For 17 crystals of four elements, mean nearest-neighbour distance and formation energy were computed at the PBEsol level with VASP 6.6.1, as listed below. The mean atomic mass is not a calculated result. It follows from the formula.

```
crystal            mean nearest-neighbour distance (Å)  mean atomic mass (u)  formation energy (eV/atom)
Al2B6AsP7 (P3m1)                                 2.030                    26                       -0.20
NbSb2PO10 (Pm)                                   1.806                    38                       -1.71
Y2ScAlN4 (R3m)                                   2.268                    38                       -1.66
FeCo3Ni4B4 (Amm2)                                2.091                    43                       -0.32
AlGa3AsN3 (R3m)                                  2.006                    44                       -0.45
Cr2Mo4CN5 (P3m1)                                 2.101                    47                       -0.55
Ba3ZrTi2O9 (Amm2)                                2.096                    50                       -3.31
GaCd2AgO4 (Ama2)                                 1.989                    58                       -1.08
Ca2Si2As3Br3 (Cm)                                2.549                    60                       -0.69
SrMg2InGe (I4mm)                                 2.869                    65                       -0.41
VW2CN2 (Cm)                                      2.119                    76                       -0.70
NaCuB2Te4 (I422)                                 2.459                    77                        0.21
In6Sb2As3P (P31m)                                2.629                    99                       -0.13
SrHf2PbSe6 (Amm2)                                2.698                   113                       -1.20
SnPb2Se2S (Immm)                                 2.954                   121                       -0.50
PdPtSnSb (P3m1)                                  2.735                   135                       -0.53
ErYCdHg (F-43m)                                  3.185                   142                       -0.53
```

Where the mean nearest-neighbour distance is larger, the mean atomic mass is usually higher too. Counterexample: Y2ScAlN4, mean nearest-neighbour distance 2.268 Å, mean atomic mass 38 u, against GaCd2AgO4, mean nearest-neighbour distance 1.989 Å, mean atomic mass 58 u. The mean nearest-neighbour distance is larger for Y2ScAlN4, the mean atomic mass lower. The mean nearest-neighbour distance is largest for ErYCdHg at 3.185 Å and smallest for NbSb2PO10 at 1.806 Å.